The table lists the maximum zone-centre phonon frequency without LO shift, elastic constant C12 and lattice parameter a of 11 crystals of space group P4/nmm that contain arsenic, calculated with PET-OMAD-S in UPET.

\begin{tabular}{lrrr}
\hline
crystal & max. phonon at Γ, no LO shift (cm⁻¹) & C12 (GPa) & a (Å) \\
\hline
NaMgAs & 309 & 8.33 & 4.377 \\
LiBeAs & 558 & 18.67 & 3.712 \\
CaZnAsF & 302 & 24.86 & 3.946 \\
SrZnAsF & 285 & 25.77 & 4.070 \\
NaFeAs & 304 & 28.53 & 3.877 \\
YCuAs2 & 217 & 62.90 & 3.860 \\
YCuAsP & 294 & 68.07 & 3.780 \\
ScCuAs2 & 232 & 72.90 & 3.745 \\
Cu2As & 234 & 82.79 & 3.758 \\
MoSiAs & 445 & 150.78 & 3.454 \\
WSiAs & 458 & 163.83 & 3.457 \\
\hline
\end{tabular}

In most cases, the crystals with the larger lattice parameter a have the lower elastic constant C12. YCuAs2 and LiBeAs run against this tendency. YCuAs2 has the larger lattice parameter a of the two (3.860 Å against 3.712 Å), yet its elastic constant C12 is higher (62.90 GPa against 18.67 GPa).